## Calculated density, mean nearest-neighbour distance and formation energy of crystals of space group Pm that contain arsenic

Scope: 9 crystals of space group Pm that contain arsenic. Quantities: density, mean nearest-neighbour distance and formation energy. Method: PBEsol, run in the unnamed code. The mean atomic mass is given for reference. It comes from the formula, not from the calculations.

```
crystal	mean atomic mass (u)	density (g/cm³)	mean nearest-neighbour distance (Å)	formation energy (eV/atom)
AlGa2InBi2As2	106.1	6.21	2.547	-0.0826
In3B5As8	62.4	5.91	2.124	0.2774
AlGa7As8	69.7	5.10	2.447	-0.3206
Ga5Sb2AsP2	72.9	5.10	2.445	-0.2130
AlIn3As3P	78.4	5.01	2.506	-0.2437
Sc3B5As8	49.3	4.99	2.149	-0.2142
AlGa2AsN2	44.9	4.95	1.998	-0.3838
AlGa2As3	65.2	4.76	2.452	-0.3551
Al4Ga4Sb3As5	70.4	4.69	2.489	-0.2457
```

The mean nearest-neighbour distance ranges from 1.998 Å for AlGa2AsN2 to 2.547 Å for AlGa2InBi2As2. Crystals with a larger mean nearest-neighbour distance mostly have a higher mean atomic mass as well. One exception is AlGa2As3 against Ga5Sb2AsP2: AlGa2As3 has the larger mean nearest-neighbour distance (2.452 Å against 2.445 Å), yet its mean atomic mass is lower (65.2 u against 72.9 u). Some of these crystals exist only on paper, and calculations of this kind do not show which ones can be made.